## Table of formation energy and lattice parameter a for crystals of space group Pa-3

The table below lists the formation energy and lattice parameter a of 11 crystals of space group Pa-3, all calculated with r2SCAN+D3(BJ) in VASP 6.6.1.

| crystal | formation energy (eV/atom) | a (Å) |
|---|---|---|
| TiS2 | -1.265 | 5.9687 |
| LaTe2 | -1.258 | 7.7478 |
| MgSe2 | -1.017 | 6.4185 |
| NbS2 | -0.871 | 6.0577 |
| TaS2 | -0.836 | 6.0362 |
| RuS2 | -0.814 | 5.6057 |
| TiTe2 | -0.597 | 6.8728 |
| PtS2 | -0.239 | 5.8375 |
| NbTe2 | -0.134 | 6.8391 |
| BiS2 | -0.091 | 6.7005 |
| GeS2 | -0.041 | 5.9484 |

The largest lattice parameter a belongs to LaTe2 (7.7478 Å). The smallest lattice parameter a belongs to RuS2 (5.6057 Å). We see no clear link between the formation energy and the lattice parameter a among these crystals. Taking only the 3 crystals that contain tellurium, we get a mean lattice parameter a of 7.1532 Å. The other crystals give 6.0716 Å. TiS2 and LaTe2 have nearly the same formation energy (-1.265 eV/atom and -1.258 eV/atom) but clearly different lattice parameters a: 5.9687 Å and 7.7478 Å.